Table of calculated minimum direct gap, ionisation energy and electron affinity for films that contain oxygen

The following table summarizes the minimum direct gap, ionisation energy and electron affinity calculated for 7 films that contain oxygen, where every calculation used LDA in GPAW with local orbitals. The geometries were taken from earlier relaxations performed with PBE.

| crystal | crystal structure | film | minimum direct gap (eV) | ionisation energy (eV) | electron affinity (eV) |
|---|---|---|---|---|---|
| ZnBe3O4(010) | Amm2 | 6.8 Å | 0.4 | 4.7 | 4.28 |
| HfSiO4(110) | F-43m | 11.7 Å | 0.7 | 5.5 | 4.85 |
| Zn3S2O(10-10) | – | 10 Å, O at the surface | 1.5 | 6.0 | 4.57 |
| Ta2O5(010) | – | 13 Å, O at the surface | 1.7 | 5.9 | 5.19 |
| GeO2(0001) | P3_121 | 5.8 Å | 2.0 | 8.2 | 6.18 |
| SiO2(001) | P4_32_12 | 5.3 Å | 3.6 | 8.0 | 4.38 |
| HfO2(100) | P4_2/nmc | 10.8 Å | 3.7 | 6.3 | 2.68 |

Within this table, the electron affinity and the ionisation energy show no clear relation to each other. The electron affinity ranges from 2.68 eV for HfO2(100) to 6.18 eV for GeO2(0001).